Here are 11 crystals that contain aluminium. The Grüneisen parameter, Young's modulus and heat capacity at 300 K in each row come from PBEsol calculations run in VASP.

\begin{tabular}{lrrr}
\hline
crystal & Grüneisen parameter at 300 K & Young's modulus (GPa) & isobaric heat capacity at 300 K (J/(K·mol of atoms)) \\
\hline
AlMoB (Cmcm) & 1.60 & 367.27 & 19 \\
TiAl2B6 (R-3m) & 1.63 & 359.02 & 16 \\
Al4Co3Os (Im-3m) & 1.71 & 328.33 & 22 \\
Al4CoOs3 (Im-3m) & 1.87 & 301.72 & 23 \\
AlBAsN (R3m) & 0.80 & 252.75 & 17 \\
TiAl3 (Cu3Au type) & 1.62 & 183.42 & 23 \\
Al2InP2N (I-4m2) & 0.64 & 114.92 & 21 \\
Al3InP4 (Pm) & 0.50 & 104.08 & 21 \\
AlInP2 (P3m1) & 0.48 & 95.41 & 22 \\
AlSb (zinc blende) & 0.49 & 73.30 & 23 \\
ZnAlGaSe4 (I-4) & 0.62 & 64.18 & 23 \\
\hline
\end{tabular}

Crystals with a higher Young's modulus mostly have a larger Grüneisen parameter too. AlMoB and Al4CoOs3 go against this. AlMoB has the higher Young's modulus, 367.27 GPa to 301.72 GPa, while its Grüneisen parameter of 1.60 is smaller than the 1.87 of Al4CoOs3. The Young's modulus ranges from 64.18 GPa for ZnAlGaSe4 up to 367.27 GPa for AlMoB.